**Table of crystals of space group C2/m with Young's modulus and density**

What follows is a table of 10 crystals of space group C2/m. The Young's modulus and density in it were calculated at the PET-OMat-S level with UPET. The mean atomic mass is listed for reference. It is fixed by the composition, not computed.

```
crystal        Young's modulus (GPa)  density (g/cm³)  mean atomic mass (u)
CsLiAu2S2                         12            5.073                  99.7
NiCuAg2Au4Sn4                     50           11.190                 133.4
Al2GaTe3                          63            5.456                  84.4
CuAgPd2                          125           10.593                  96.1
NiSnP2O8                         144            4.353                  30.6
ZrNb2Ga9                         185            7.546                  75.4
Ni5Pd                            219            9.514                  66.6
Co2PdPtO4                        240            9.560                  60.4
SiC                              349            3.016                  20.0
HfNb3N4                          407            9.590                  64.2
```

Looking down the columns, crystals with a higher mean atomic mass usually show a lower Young's modulus. Compare Ni5Pd with NiSnP2O8. Although Ni5Pd has the higher mean atomic mass, 66.6 u against 30.6 u, its Young's modulus of 219 GPa is higher than that of NiSnP2O8, 144 GPa. Of all the entries, CsLiAu2S2 has the lowest Young's modulus (12 GPa), while HfNb3N4 has the highest (407 GPa).